### Maximum gap near the Fermi level and maximum atomic spin moment of point defects in crystals that contain titanium

Calculations with PBEsol in Quantum ESPRESSO give the maximum gap near the Fermi level and maximum atomic spin moment of the 8 point defects in crystals that contain titanium shown in the table.

| crystal | crystal structure | defect | max. gap near the Fermi level (eV) | max. spin moment of an atom (μB) |
|---|---|---|---|---|
| Hf3TiO8 | P-43m | Cu-doped, cell of 48 atoms | 2.860 | 0.99 |
| TiSiO4 | P2_1 | 4.17% N | 2.769 | 0.50 |
| TiO2 | Fd-3m | N-doped, cell of 24 atoms | 2.281 | 0.54 |
| HfTiO4 | P-42_1m | Hf vacancy, cell of 23 atoms | 2.260 | 0.73 |
| CdTiO3 | R-3 | 8.33% N | 2.013 | 0.52 |
| TiWO5 | Cc | Ta-doped, cell of 28 atoms | 2.013 | 0.19 |
| TiCoCuO4 | Imma | Co-on-Ti antisite, cell of 28 atoms | 0.469 | 0.12 |
| TiSi6C7 | R3m | 4.76% B | 0.266 | 0.22 |

Of all entries, Cu-doped Hf3TiO8 has the largest maximum gap near the Fermi level (2.860 eV) and TiSi6C7 with 4.76% B the smallest (0.266 eV). A larger maximum gap near the Fermi level mostly goes with a larger maximum atomic spin moment in this table. The trend does not hold for every pair. TiSiO4 with 4.17% N has the larger maximum gap near the Fermi level (2.769 eV against 2.260 eV), yet its maximum atomic spin moment is smaller than that of the Hf vacancy in HfTiO4 (0.50 μB against 0.73 μB).